**Exercise: comparing maximum atomic spin moments across crystals of three elements**

Using LDA as implemented in SIESTA 5.4.2, the maximum atomic spin moments were calculated for 9 crystals of three elements. The results are shown below. A relaxation with PBE preceded these calculations and provided the crystal structures. Keep in mind that the mean atomic mass needs no calculation of this kind, since the formula alone fixes it.

<table>
<tr><th>crystal</th><th>max. spin moment of an atom (μB)</th><th>mean atomic mass (u)</th></tr>
<tr><td>Ti3InO6 (R3)</td><td>0.5</td><td>35.4</td></tr>
<tr><td>Zn2NiO3 (P-3m1)</td><td>1.5</td><td>39.6</td></tr>
<tr><td>Co6Ni5Rh (P3m1)</td><td>1.6</td><td>62.5</td></tr>
<tr><td>TiBrCl (half-Heusler)</td><td>1.8</td><td>54.4</td></tr>
<tr><td>TiBrCl (Fddd)</td><td>1.8</td><td>54.4</td></tr>
<tr><td>Fe5SiB2 (I4/mcm)</td><td>1.9</td><td>41.1</td></tr>
<tr><td>CoSnO3 (R-3)</td><td>2.6</td><td>45.1</td></tr>
<tr><td>Fe2Ni9Pt (P4/mmm)</td><td>2.8</td><td>69.6</td></tr>
<tr><td>Mn3Ni4Pd (Cmmm)</td><td>3.4</td><td>63.3</td></tr>
</table>

On the whole, a larger maximum atomic spin moment goes with a higher mean atomic mass in this table. A case that runs against it is Fe5SiB2, whose maximum atomic spin moment of 1.9 μB exceeds the 1.6 μB of Co6Ni5Rh, while its mean atomic mass of 41.1 u is lower than the value for Co6Ni5Rh, 62.5 u. Averaged over the 3 crystals that contain titanium, the maximum atomic spin moment is 1.4 μB, against 2.3 μB for the remaining crystals.